# Results for crystals of four elements: transverse speed of sound, effective electron mass and minimum optical phonon frequency

The table lists the transverse speed of sound, effective electron mass and minimum optical phonon frequency of 12 crystals of four elements. I calculated all values with PBEsol in the unnamed code.

```json
[
  {"crystal": "Al2Ga2SiO8", "structure": "C2/m", "transverse speed of sound (km/s)": 4.5, "electron mass (mₑ)": 0.343, "min. optical phonon at Γ (cm⁻¹)": 156.5},
  {"crystal": "Ba2ScSbO6", "structure": "P4/mmm", "transverse speed of sound (km/s)": 3.8, "electron mass (mₑ)": 0.357, "min. optical phonon at Γ (cm⁻¹)": 92.7},
  {"crystal": "Cu2B2SeS3", "structure": "C2", "transverse speed of sound (km/s)": 3.7, "electron mass (mₑ)": 0.437, "min. optical phonon at Γ (cm⁻¹)": 86.1},
  {"crystal": "Ca6BiSbN2", "structure": "Fm-3m", "transverse speed of sound (km/s)": 3.4, "electron mass (mₑ)": 0.128, "min. optical phonon at Γ (cm⁻¹)": 84.1},
  {"crystal": "YScCO", "structure": "P6_3mc", "transverse speed of sound (km/s)": 3.8, "electron mass (mₑ)": 0.782, "min. optical phonon at Γ (cm⁻¹)": 77.1},
  {"crystal": "K2La2Si3O10", "structure": "I4/mmm", "transverse speed of sound (km/s)": 3.7, "electron mass (mₑ)": 0.469, "min. optical phonon at Γ (cm⁻¹)": 76.6},
  {"crystal": "Al2GaSb2As", "structure": "Cm", "transverse speed of sound (km/s)": 2.7, "electron mass (mₑ)": 0.181, "min. optical phonon at Γ (cm⁻¹)": 59.0},
  {"crystal": "Al2CuAgS4", "structure": "I-4", "transverse speed of sound (km/s)": 2.7, "electron mass (mₑ)": 0.205, "min. optical phonon at Γ (cm⁻¹)": 54.2},
  {"crystal": "Al2In2SbAs3", "structure": "Pm", "transverse speed of sound (km/s)": 2.5, "electron mass (mₑ)": 0.038, "min. optical phonon at Γ (cm⁻¹)": 48.6},
  {"crystal": "Lu3Si5N9O", "structure": "Pbcm", "transverse speed of sound (km/s)": 4.1, "electron mass (mₑ)": 0.581, "min. optical phonon at Γ (cm⁻¹)": 27.7},
  {"crystal": "Mg2BeCd2Te5", "structure": "R3m", "transverse speed of sound (km/s)": 1.7, "electron mass (mₑ)": 0.124, "min. optical phonon at Γ (cm⁻¹)": 20.2},
  {"crystal": "SrZrAl2O6", "structure": "P4/mmm", "transverse speed of sound (km/s)": 5.1, "electron mass (mₑ)": 0.593, "min. optical phonon at Γ (cm⁻¹)": -247.0}
]
```

The effective electron mass and the transverse speed of sound tend to move together in this set: crystals with a larger effective electron mass usually have a higher transverse speed of sound. Against this trend, K2La2Si3O10 has a transverse speed of sound of 3.7 km/s, which is lower than the 4.5 km/s of Al2Ga2SiO8, although its effective electron mass of 0.469 mₑ is larger than the 0.343 mₑ of Al2Ga2SiO8.

I split the table into the 6 crystals that contain oxygen and the others. The mean effective electron mass is 0.521 mₑ in the first group and 0.185 mₑ in the second. Of the crystals in the table, YScCO has the largest effective electron mass, at 0.782 mₑ, and Al2In2SbAs3 has the smallest effective electron mass, at 0.038 mₑ.

Any negative frequency in this table is an imaginary frequency. Its presence means that the structure is not stable in its current form.